## Table of band gap, density and volume per atom for crystals that contain calcium

This memo reports band gap, density and volume per atom for 13 crystals that contain calcium. All values come from PBEsol calculations in Quantum ESPRESSO. PBEsol usually gives band gaps smaller than the measured values.

\begin{tabular}{lrrr}
\hline
crystal & band gap (eV) & density (g/cm³) & volume per atom (Å³) \\
\hline
Ca6SbPN2 (P4/mmm) & 0.5 & 3.298 & 21.21 \\
Ca3MgO4 (Cmmm) & 3.8 & 3.447 & 12.56 \\
Ca2TiCoO6 (P4/mmm) & 0.0 & 4.436 & 10.59 \\
Ca4As2O (I4/mmm) & 1.1 & 3.501 & 22.10 \\
CaAl2 (I4/mmm) & 0.0 & 2.422 & 21.49 \\
Ca2AuSb (Heusler) & 0.2 & 6.558 & 25.25 \\
CaZrPd2Pb (Cmmm) & 0.0 & 8.882 & 20.62 \\
Ca3PH3 (Pm-3m) & 2.2 & 1.665 & 21.97 \\
Ca5Se4S (Immm) & 1.9 & 3.691 & 24.67 \\
CaGeBN (P4/nmm) & 0.0 & 4.143 & 13.78 \\
CaH2 (rutile) & 2.6 & 1.534 & 15.19 \\
CaWO3 (cubic perovskite) & 0.0 & 7.417 & 12.17 \\
Sr6Ca3La5 (Pm) & 0.0 & 3.783 & 42.03 \\
\hline
\end{tabular}

In general, where the density is higher, the band gap is smaller. One exception is Ca5Se4S compared with CaAl2. Its density is higher (3.691 g/cm³ against 2.422 g/cm³), while its band gap is larger (1.9 eV against 0.0 eV).